**A table of maximum atomic spin moments for crystals that contain oxygen**

For this part of the report we calculated the maximum atomic spin moments of 17 crystals that contain oxygen using HSEsol in the unnamed code, and the results are collected in the table. The structures we used were relaxed beforehand with a different method, PBE. Unlike the other columns, the mean atomic mass is taken from the formula and not from the calculations.

| crystal | structure | max. spin moment of an atom (μB) | mean atomic mass (u) |
|---|---|---|---|
| La2FeSiO6 | P-1 | 3.4 | 46 |
| Nd2FeO4 | I4/mmm | 3.3 | 58 |
| CoNi3O4 | Cmmm | 2.6 | 37 |
| Be3CoO4 | Amm2 | 2.5 | 19 |
| LaCoO3 | R-3c | 2.0 | 49 |
| FeO | P4_2/mmc | 1.7 | 36 |
| Ba2NiMoO6 | Fm-3m | 1.7 | 53 |
| NiSbO3 | R3 | 1.7 | 46 |
| Ta2VMoO8 | Cm | 1.7 | 53 |
| VBO3 | R-3c | 1.6 | 22 |
| Ti2TaVO8 | P1 | 1.5 | 38 |
| AlNi2O4 | I4_1/amd | 1.5 | 30 |
| V3WO8 | Cmmm | 1.4 | 39 |
| LaNiO3 | R-3c | 1.2 | 49 |
| VO2 | fluorite | 1.1 | 28 |
| BaRu2SnO6 | Imm2 | 1.0 | 55 |
| Sr2MgReO6 | Fm-3m | 0.5 | 48 |

The maximum atomic spin moment ranges from 0.5 μB for Sr2MgReO6 up to 3.4 μB for La2FeSiO6. We looked for a link between the maximum atomic spin moment and the mean atomic mass, but in this table there is no clear one. The 3 crystals that contain iron have a mean maximum atomic spin moment of 2.8 μB, compared with 1.6 μB for the others.